For 6 crystals of two elements I ran r2SCAN calculations in the unnamed code. The table gives the resulting Fermi velocity, transverse speed of sound, elastic constant C44 and elastic constant C13.

| crystal | structure | mean Fermi velocity (×10⁵ m/s) | transverse speed of sound (km/s) | C44 (GPa) | C13 (GPa) |
|---|---|---|---|---|---|
| AuSi | NiAs type | 8.96 | 1.4 | 9.2 | 80.0 |
| AuPt | P4/mmm | 5.77 | 1.3 | 34.7 | 180.6 |
| SrSi2 | CdI2 type | 6.44 | 3.4 | 46.5 | 30.7 |
| TiMo2 | I4/mmm | 4.85 | 3.3 | 69.0 | 120.2 |
| CuRu3 | P-6m2 | 5.22 | 3.3 | 92.5 | 156.1 |
| AgRu3 | P4/mmm | 3.79 | 3.0 | 123.7 | 175.2 |

The Fermi velocity ranges from 3.79 ×10⁵ m/s for AgRu3 to 8.96 ×10⁵ m/s for AuSi. A higher elastic constant C44 tends to go with a lower Fermi velocity, though not in every case. SrSi2 and AuPt go against this. SrSi2 has the higher elastic constant C44 (46.5 GPa against 34.7 GPa), yet its Fermi velocity is higher: 6.44 ×10⁵ m/s against 5.77 ×10⁵ m/s.